The table below lists the band gap and effective hole mass of 15 crystals that contain nitrogen, all calculated with PBE in CP2K. The atomic positions and cell shapes had already been relaxed with PBEsol before the present calculations.

```
crystal,band gap (eV),hole mass (mₑ)
ScAlGaN3 (I4mm),0.8,0.331
Zr2HfSi3N8 (P1),2.6,1.506
YGaInN3 (C2/m),0.7,0.665
Sc6Al4GaInN12 (P-1),1.1,0.597
YSc3AlInN6 (Cm),0.9,0.616
YAlN2 (Pm),1.0,0.565
Al5B3N8 (Pm),3.9,0.943
AlGa2In3N6 (P3m1),0.5,0.279
ScGa4In3N8 (P1),1.1,0.433
CaInTlN2 (Cm),0.3,0.532
B3P2N (Imm2),0.7,0.294
Zn2SiGeN4 (Pc),2.7,1.065
Sn2CN4 (Aea2),1.9,2.791
Al2GaN3 (I4/mmm),2.6,0.728
AlGa5N6 (Cm),2.2,0.471
```

The effective hole mass ranges from 0.279 mₑ for AlGa2In3N6 to 2.791 mₑ for Sn2CN4. There is a general tendency in the table for the band gap to be larger when the effective hole mass is larger. The trend does not hold for YGaInN3 and ScGa4In3N8. With 0.665 mₑ, YGaInN3 has the larger effective hole mass (against 0.433 mₑ for ScGa4In3N8), but its band gap is smaller: 0.7 eV against 1.1 eV.

We should keep in mind that such calculations do not show whether every one of these crystals can be made. Some are known only on paper.